# Table of density and mean nearest-neighbour distance for crystals of three elements

This table gives calculated values of the density and mean nearest-neighbour distance for 8 crystals of three elements. The calculations were carried out with PBE in VASP. Unlike the other columns, the mean atomic mass is not calculated but is fixed by the chemical formula.

```
crystal,structure,density (g/cm³),mean atomic mass (u),mean nearest-neighbour distance (Å)
Ta6AuSb,Pm-3,15.9,175.55,2.71
Pb4TeS3,C2/m,7.5,131.57,3.04
CoSbS,P2_13,7.1,70.92,2.39
MnZnTe2,C2/m,6.5,93.88,2.85
Ge3SnO8,Pmmm,6.1,38.72,1.93
ZrNbSi,P3m1,6.0,70.74,2.58
Cu3AuO8,Amm2,5.8,42.97,1.91
BaNaP6,Cm,3.0,43.27,2.42
```

As a rule, though not without exceptions, the crystals whose mean nearest-neighbour distance is larger are also those whose mean atomic mass is higher. Not every pair follows this rule. With 3.04 Å against 2.71 Å, Pb4TeS3 has a larger mean nearest-neighbour distance than Ta6AuSb, but its mean atomic mass is lower: 131.57 u compared with 175.55 u. Of all the entries, Cu3AuO8 shows the smallest mean nearest-neighbour distance and Pb4TeS3 the largest, with values of 1.91 Å and 3.04 Å respectively.